# Films with (001) faces and their calculated density of states near the Fermi level and work function

Using VASP 6.6.1 with rev-vdW-DF2, we computed the density of states near the Fermi level and work function of 9 films with (001) faces, and the table reports the results. The calculations start from structures that had been relaxed with PBE.

| crystal | crystal structure | film | DOS within 0.2 eV of the Fermi level (states/eV per atom) | work function (eV) |
|---|---|---|---|---|
| AuSn4(001) | Ccce | 13.3 Å | 0.577 | 4.43 |
| RhGe(001) | Pnma | 9.7 Å | 0.554 | 4.72 |
| VO2(001) | P4_2/mnm | 4.3 Å | 0.380 | 5.20 |
| Al2Ga(001) | Immm | 17.4 Å | 0.465 | 4.35 |
| NiSi(001) | – | 8 Å, Si at the surface | 0.478 | 4.70 |
| Nb4N5(001) | I4/m | 8.6 Å | 0.376 | 3.62 |
| RhSe2(001) | Pa-3 | 12.2 Å | 0.426 | 4.97 |
| HfN(001) | rock salt | 9.1 Å | 0.494 | 2.83 |
| NaHg(001) | Cmcm | 10.7 Å | 0.378 | 3.03 |

Of all entries, AuSn4(001) shows the highest density of states near the Fermi level and Nb4N5(001) the lowest, at 0.577 states/eV per atom and 0.376 states/eV per atom respectively. No systematic connection between the density of states near the Fermi level and the work function is apparent in these results. Although the density of states near the Fermi level of VO2(001) (0.380 states/eV per atom) is close to that of Nb4N5(001) (0.376 states/eV per atom), their work functions differ clearly, at 5.20 eV and 3.62 eV.